**Results for defect formation energy, outward shift of the neighbours and density of states near the Fermi level of point defects in crystals that contain indium**

The following table gives the calculated defect formation energy, outward shift of the neighbours and density of states near the Fermi level of 10 point defects in crystals that contain indium. The calculations were carried out with PBEsol in the unnamed code.

```
crystal      crystal structure                                                                                                defect  defect formation energy (eV)  mean outward shift of neighbours (Å)  DOS within 0.4 eV of the Fermi level (states/eV per atom)
Zr3InN2               P6_3/mmc                                                                           N vacancy, cell of 35 atoms                           3.8                                  0.07                                                      0.489
RbIn2Au4                I4/mcm                                                                          In vacancy, cell of 27 atoms                           1.6                                 -0.04                                                      0.311
InFe3O6                     R3                                                            Fe vacancy (site 1 of 3), cell of 39 atoms                           1.3                                  0.13                                                      0.665
Zr2InC                P6_3/mmc                                                                           C vacancy, cell of 31 atoms                           3.2                                  0.07                                                      0.421
AlInSbN                   P3m1                                                                   In-on-Sb antisite, cell of 36 atoms                           0.6                                  0.00                                                      0.227
In2AsN                     R3m                                                                          As vacancy, cell of 51 atoms                          -0.2                                 -0.20                                                      0.168
Ga4In2Sb3P3               Pmm2                                                            Sb vacancy (site 2 of 2), cell of 23 atoms                           1.7                                 -0.35                                                      0.194
MnInCu4                 P6_3mc                                                                   Mn-on-In antisite, cell of 36 atoms                           1.3                                 -0.05                                                      0.468
In5Sn                      R32  Sn-on-In antisite (next to 10 In and 2 Sn), +2% biaxial strain in the (0001) plane, cell of 24 atoms                           0.0                                  0.00                                                      0.476
Zr3AlIn2                P4/mmm                                           Al-on-Zr antisite (next to 8 In and 4 Zr), cell of 24 atoms                           0.6                                 -0.01                                                      0.619
```

The largest outward shift of the neighbours in the table is found for the Fe vacancy in InFe3O6 (0.13 Å), and the smallest outward shift of the neighbours for the Sb vacancy in Ga4In2Sb3P3 (-0.35 Å). A tendency is seen for the density of states near the Fermi level to increase with the outward shift of the neighbours: crystals with a larger outward shift of the neighbours mostly show a higher density of states near the Fermi level. An exception is provided by the C vacancy in Zr2InC and the Al-on-Zr antisite in Zr3AlIn2. The outward shift of the neighbours is larger for the C vacancy in Zr2InC, at 0.07 Å compared with -0.01 Å, yet the density of states near the Fermi level of the C vacancy in Zr2InC is lower, at 0.421 states/eV per atom compared with 0.619 states/eV per atom.

The defect energies refer to neutral defects, with atoms exchanged with the pure elements.